### Results for crystals of space group P3m1 that contain arsenic: elastic constant C11, formation energy, elastic constant C33 and elastic constant C12

Using PET-MAD-S 1.6 in UPET 0.3.1, we computed the elastic constant C11, formation energy, elastic constant C33 and elastic constant C12 of 16 crystals of space group P3m1 that contain arsenic. The table summarizes these results.

| crystal | C11 (GPa) | formation energy (eV/atom) | C33 (GPa) | C12 (GPa) |
|---|---|---|---|---|
| Ru2Mo2As3C | 231.51 | 0.1140 | 349.1 | 74.19 |
| Ga3In3As2N4 | 145.36 | -0.0662 | 206.1 | 77.07 |
| Al2InBAs4 | 121.18 | -0.2029 | 177.6 | 47.59 |
| AlInBiAs | 84.67 | -0.2055 | 104.7 | 37.21 |
| ZnSnAs2 | 105.62 | -0.2150 | 113.0 | 41.56 |
| GaIn2Sb2As | 84.93 | -0.2619 | 95.6 | 30.00 |
| AlGa2In3AsN5 | 204.73 | -0.2961 | 265.1 | 95.11 |
| Al3SbAsN | 26.47 | -0.3177 | 183.1 | 130.56 |
| Al3Sb2As | 99.35 | -0.3436 | 113.8 | 35.09 |
| In3As2P | 98.86 | -0.3734 | 107.0 | 41.38 |
| GaIn2As3 | 99.41 | -0.3767 | 114.7 | 38.22 |
| Zn2AsI | 83.98 | -0.4258 | 39.8 | 30.55 |
| Al4In2As5N | 124.69 | -0.4611 | 150.8 | 48.28 |
| Al4SbAs2P | 115.99 | -0.5048 | 143.6 | 44.94 |
| Al6AsP5 | 148.19 | -0.7123 | 158.9 | 47.10 |
| Al3Ga3AsN5 | 255.62 | -0.8365 | 333.2 | 109.17 |

Crystals with a higher elastic constant C11 tend to have a higher elastic constant C33. The trend is not strict. ZnSnAs2 and Al3SbAsN run against this trend. ZnSnAs2 has the higher elastic constant C11 (105.62 GPa against 26.47 GPa). Yet its elastic constant C33 is lower (113.0 GPa against 183.1 GPa). At 255.62 GPa, Al3Ga3AsN5 shows the highest elastic constant C11 of the set. Al3SbAsN shows the lowest, with 26.47 GPa.